**Table of band gaps for crystals that contain germanium**

This table holds calculated values of the band gaps for 10 crystals that contain germanium. The calculations were done in VASP at the mBJ level. The crystal structures were not relaxed with the same method. That step had already been done with PBE. The mean atomic mass follows from the formula and does not depend on the calculations.

```
crystal,structure,band gap (eV),mean atomic mass (u)
Ge2SnTe2Se,Imm2,0.229,100
Sc2GeTe3S,Imm2,0.439,82
Hf4SiGeSn2O16,P-4m2,4.818,55
Hf2TiGeO8,Pmmm,3.102,50
Zn2Ga2CdGeO8,Cm,2.439,42
TiGe2N4,R3m,2.322,36
Y2SiGeO7,Cm,6.592,36
MgTi2GeO6,R3,1.955,29
SiGeO4,P2_1,6.656,27
Si3GeO8,P-4,7.894,24
```

Crystals with a larger band gap mostly have a lower mean atomic mass, although this is a tendency rather than a strict rule. An exception appears with Hf4SiGeSn2O16 and MgTi2GeO6. The mean atomic mass of Hf4SiGeSn2O16 is higher (55 u, against 29 u for MgTi2GeO6), even though Hf4SiGeSn2O16 has the larger band gap (4.818 eV, against 1.955 eV). Among these crystals, Si3GeO8 has the largest band gap, at 7.894 eV, and Ge2SnTe2Se the smallest band gap, at 0.229 eV. Averaged over the 4 crystals that contain silicon, the band gap is 6.490 eV, compared with 1.748 eV for the remaining crystals.